The table lists densities of states near the Fermi level for 10 crystals of two elements, calculated with PBE in FLEUR. These calculations use structures relaxed earlier with LDA. Unlike the other values, the mean atomic mass follows directly from the formula.

| crystal | DOS within 0.2 eV of the Fermi level (states/eV per atom) | mean atomic mass (u) |
|---|---|---|
| SmTe (NiAs type) | 3.617 | 139 |
| Ni2Ru (Amm2) | 1.479 | 73 |
| LuIn3 (Cu3Au type) | 0.430 | 130 |
| SrSi (Cmcm) | 0.369 | 58 |
| Au3Sn (P-6m2) | 0.315 | 177 |
| Au5Sb (R32) | 0.274 | 184 |
| LiAg7 (Fm-3m) | 0.274 | 95 |
| Au5Sn (R32) | 0.264 | 184 |
| ZrN (NiAs type) | 0.253 | 53 |
| Ag2H (CdI2 type) | 0.134 | 72 |

No clear trend links mean atomic mass to density of states near the Fermi level in this table. The density of states near the Fermi level is highest for SmTe, at 3.617 states/eV per atom, and lowest for Ag2H, at 0.134 states/eV per atom.